Computed volume per atom and density for crystals that contain calcium

We calculated the volume per atom and density of 11 crystals that contain calcium. The calculations used PBE and were run in the unnamed code. The mean atomic mass column is not computed. It is fixed by the chemical formula.

| crystal | volume per atom (Å³) | density (g/cm³) | mean atomic mass (u) |
|---|---|---|---|
| CaH3 (P4/mbm) | 16.91 | 1.1 | 10.78 |
| Ca3Pb2 (Pm-3m) | 42.07 | 4.2 | 106.93 |
| Ca2Sb3 (R-3c) | 35.15 | 4.2 | 89.09 |
| Ca3O2 (R-3m) | 18.61 | 2.7 | 30.45 |
| CaSc2N2 (P-3m1) | 15.89 | 3.3 | 31.60 |
| Ca2H5 (F222) | 13.32 | 1.5 | 12.17 |
| Ca2SiC6 (P6/mmm) | 18.27 | 1.8 | 20.03 |
| Ca3W (I4/mmm) | 28.02 | 4.5 | 76.02 |
| CaB (C2/m) | 22.06 | 1.9 | 25.44 |
| CaTl2H2 (I4/mmm) | 22.06 | 6.8 | 90.17 |
| Ca3Ru2Te (P-4m2) | 35.20 | 3.5 | 75.00 |

The largest volume per atom belongs to Ca3Pb2, at 42.07 Å³. The smallest belongs to Ca2H5, at 13.32 Å³. In general, a larger volume per atom goes with a higher mean atomic mass. Compare Ca3Ru2Te with CaTl2H2. The volume per atom is 35.20 Å³ for Ca3Ru2Te and 22.06 Å³ for CaTl2H2. The mean atomic mass is 75.00 u for Ca3Ru2Te and 90.17 u for CaTl2H2, so it is lower for the crystal with the larger volume per atom. The 3 crystals that contain hydrogen have a mean volume per atom of 17.43 Å³. The others have a mean of 26.91 Å³.